Longitudinal speed of sound and Poisson's ratio of crystals that contain platinum

We calculated the longitudinal speed of sound and Poisson's ratio of 10 crystals that contain platinum with PBEsol, using the unnamed plane-wave code. The results are collected in the table.

```
crystal         structure  longitudinal speed of sound (km/s)  Poisson's ratio
PtSnS4               Imma                               3.863             0.24
Co3Pt          Cu3Au type                               5.429             0.29
Ni3PtSi4               Pm                               6.166             0.30
Co2Ni4Pt3            C2/m                               5.231             0.31
Pt4Mo                I4/m                               4.905             0.31
MnPt3          Cu3Au type                               4.614             0.32
Ta4NiPt              I422                               4.766             0.32
Ti4Pt4SiGe3         P-43m                               5.131             0.33
Zr2TiPtSi4             Pm                               5.526             0.36
CuAgPt       half-Heusler                               3.839             0.41
```

We found no clear connection between the longitudinal speed of sound and the Poisson's ratio of these crystals. With almost equal longitudinal speeds of sound (3.863 km/s and 3.839 km/s), PtSnS4 and CuAgPt still came out with clearly different Poisson's ratios, 0.24 and 0.41.